Below are 12 films that contain indium with their work function and density of states near the Fermi level. Each value was calculated in VASP 6.6.1 with PBEsol. Before these calculations, all structures had been relaxed with PBE.

```
crystal	crystal structure	film	work function (eV)	DOS within 0.2 eV of the Fermi level (states/eV per atom)
NbInC2(0001)	–	9 Å, In at the surface	3.7	0.184
LiInO(110)	P4/mmm	4.3 Å	3.8	0.226
In3Ni2(0001)	P-3m1	21.5 Å	4.2	0.376
InCu2Sb(11-20)	P-6m2	12.6 Å	4.4	0.389
InSn2(100)	P2_1	8.9 Å	3.9	0.410
In3NiAg(11-20)	P3m1	9.3 Å	4.3	0.474
In2AuSn2(001)	C2/m	19.1 Å	4.0	0.497
InAuPdSn(11-20)	–	8 Å, In at the surface	4.3	0.540
Ta6Ga7In2(100)	–	10 Å, In at the surface	4.2	0.572
MgIn(110)	P4/mmm	6.9 Å	3.9	0.608
LiInCdNi(110)	F-43m	4.5 Å	3.8	0.643
Al2In2CoAu(11-20)	R-3m	4.2 Å	4.2	0.672
```

Al2In2CoAu(11-20) has the highest density of states near the Fermi level in the table, 0.672 states/eV per atom. NbInC2(0001) has the lowest density of states near the Fermi level, 0.184 states/eV per atom. Knowing the density of states near the Fermi level of a crystal here does not help predict its work function.